## Survey of phosphorus-doped crystals with respect to density of states near the Fermi level, change in volume per atom and distance to the site's neighbours

The following table contains 17 phosphorus-doped crystals. For each, the density of states near the Fermi level, change in volume per atom and distance to the site's neighbours were computed with PBE in VASP 6.6.1.

| crystal | crystal structure | defect | DOS within 0.4 eV of the Fermi level (states/eV per atom) | change in volume (%) | mean distance to neighbours (Å) |
|---|---|---|---|---|---|
| Ti2CN | I4_1/amd | P-doped, cell of 32 atoms | 0.32 | 3.743 | 2.31 |
| VB2 | P6/mmm | P-doped, cell of 24 atoms | 0.47 | 4.193 | 1.87 |
| B13C2 | R-3m | P-doped, cell of 30 atoms | 0.00 | 0.847 | 1.73 |
| TeS3 | Im-3m | P-doped, cell of 32 atoms | 0.56 | −1.591 | 2.50 |
| TiIrO4 | Pmmm | P-doped, cell of 24 atoms | 0.33 | 5.752 | 2.25 |
| Hf3InN4 | Pm-3m | P-doped, cell of 32 atoms | 0.28 | 3.563 | 2.47 |
| HfTiSiC | Pmc2_1 | P-doped, cell of 32 atoms | 0.39 | 2.450 | 2.32 |
| TaNb4CN4 | P-6m2 | P-doped, cell of 40 atoms | 0.30 | 2.424 | 2.36 |
| Ta3NbC4 | Cmmm | P-doped, cell of 32 atoms | 0.33 | 2.897 | 2.43 |
| Nb2C | CdI2 type | P-doped, cell of 27 atoms | 0.51 | 2.765 | 2.35 |
| SrNb2PbO6 | P4/mmm | P-doped, cell of 30 atoms | 0.30 | 3.915 | 2.35 |
| MoSiC2 | P-4m2 | P-doped, cell of 32 atoms | 0.62 | −2.047 | 1.83 |
| CuBiTeO | P4/nmm | P-doped, cell of 32 atoms | 0.18 | −1.827 | 2.36 |
| NbMoCN | P3m1 | P-doped, cell of 32 atoms | 0.44 | 3.016 | 2.36 |
| Si3C | P3m1 | P-doped, cell of 32 atoms | 0.17 | 4.215 | 2.33 |
| MoN | WC type | P-doped, cell of 36 atoms | 0.54 | 2.723 | 2.34 |
| TiN | rock salt | P-doped, cell of 32 atoms | 0.45 | 3.935 | 2.30 |

- Sorting the crystals by change in volume per atom does not bring out any consistent trend in the distance to the site's neighbours.
- Of the crystals in the table, P-doped TeS3 has the largest distance to the site's neighbours at 2.50 Å, and P-doped B13C2 the smallest at 1.73 Å.
- With a change in volume per atom of 4.193 %, P-doped VB2 is close to P-doped Si3C (4.215 %). Their distances to the site's neighbours, however, are clearly different: 1.87 Å for P-doped VB2 and 2.33 Å for P-doped Si3C.